# Computed density of states near the Fermi level, mean nearest-neighbour distance and density of crystals of space group Pmm2

Here we have 10 crystals of space group Pmm2. Their density of states near the Fermi level, mean nearest-neighbour distance and density were computed with PBE, using GPAW 26.7.0. Unlike the other columns, the mean atomic mass needs no calculation, since the formula fixes it.

<table>
<tr><th>crystal</th><th>DOS within 0.2 eV of the Fermi level (states/eV per atom)</th><th>mean nearest-neighbour distance (Å)</th><th>mean atomic mass (u)</th><th>density (g/cm³)</th></tr>
<tr><td>HfTa3Si4</td><td>0.5</td><td>2.675</td><td>104.2</td><td>10.4</td></tr>
<tr><td>Ag5PdSn2</td><td>0.3</td><td>2.902</td><td>110.4</td><td>9.8</td></tr>
<tr><td>GeSnPb2</td><td>0.3</td><td>2.817</td><td>151.4</td><td>6.9</td></tr>
<tr><td>VMo3P4</td><td>0.6</td><td>2.432</td><td>57.8</td><td>6.7</td></tr>
<tr><td>Ge2SnPb</td><td>0.2</td><td>2.658</td><td>117.8</td><td>6.2</td></tr>
<tr><td>ZrTiNb2Si4</td><td>0.6</td><td>2.635</td><td>54.7</td><td>5.6</td></tr>
<tr><td>SiSn2C</td><td>0.5</td><td>2.190</td><td>69.4</td><td>5.4</td></tr>
<tr><td>Ti2CN</td><td>0.8</td><td>2.180</td><td>30.4</td><td>4.9</td></tr>
<tr><td>CsLaAl2Ge2</td><td>0.6</td><td>2.821</td><td>78.5</td><td>4.7</td></tr>
<tr><td>CsGaTeSe</td><td>0.1</td><td>2.794</td><td>102.3</td><td>4.3</td></tr>
</table>

Of all entries, Ag5PdSn2 has the largest mean nearest-neighbour distance, at 2.902 Å, and Ti2CN the smallest, at 2.180 Å. As a rule, crystals with a larger mean nearest-neighbour distance here also have a higher mean atomic mass, though not every pair follows it. The tendency does not hold for CsLaAl2Ge2 and Ge2SnPb. The mean nearest-neighbour distance is 2.821 Å for CsLaAl2Ge2 and 2.658 Å for Ge2SnPb, while the mean atomic mass is 78.5 u and 117.8 u respectively, so the mean atomic mass of CsLaAl2Ge2 is lower. Compare GeSnPb2 and CsGaTeSe: almost equal in mean nearest-neighbour distance (2.817 Å against 2.794 Å), but well apart in mean atomic mass (151.4 u against 102.3 u).

The volumes here come from PBE, which usually makes them slightly larger than measured and the densities slightly too low.